### Crystals of space group Imma: formation energy, density and minimum optical phonon frequency

For each of 10 crystals of space group Imma, the table gives formation energy, density and minimum optical phonon frequency. These are SevenNet-0 results obtained with SevenNet.

| crystal | formation energy (eV/atom) | density (g/cm³) | min. optical phonon at Γ (cm⁻¹) |
|---|---|---|---|
| ScAlO3 | -3.2345 | 4.1 | -88.31 |
| AlInO3 | -2.2231 | 6.1 | 36.54 |
| ZnCdSiO4 | -1.6823 | 5.6 | -28.32 |
| ZnCdSnO4 | -1.4116 | 6.4 | 49.07 |
| ZnCdGeO4 | -1.3689 | 6.1 | 59.08 |
| BaPdS2 | -1.0360 | 5.5 | 56.31 |
| TiSnS4 | -0.8445 | 3.7 | 48.51 |
| TiTaAl4 | -0.4090 | 5.8 | 61.21 |
| HfVW | -0.1841 | 13.1 | 38.13 |
| ZrVMn | -0.1524 | 7.1 | 88.01 |

The highest minimum optical phonon frequency belongs to ZrVMn, at 88.01 cm⁻¹. The lowest belongs to ScAlO3, at -88.31 cm⁻¹. In most cases, the higher the minimum optical phonon frequency, the higher the formation energy. The tendency does not hold for ZnCdGeO4 and HfVW. Although the minimum optical phonon frequency of ZnCdGeO4 (59.08 cm⁻¹) is higher than that of HfVW (38.13 cm⁻¹), its formation energy (-1.3689 eV/atom) is lower than that of HfVW (-0.1841 eV/atom). Of the crystals listed, 5 contain oxygen. Their mean minimum optical phonon frequency is 5.61 cm⁻¹, against 58.43 cm⁻¹ for the others.

Imaginary phonon frequencies appear in the table with a minus sign. A structure with such a frequency is not stable in the form computed.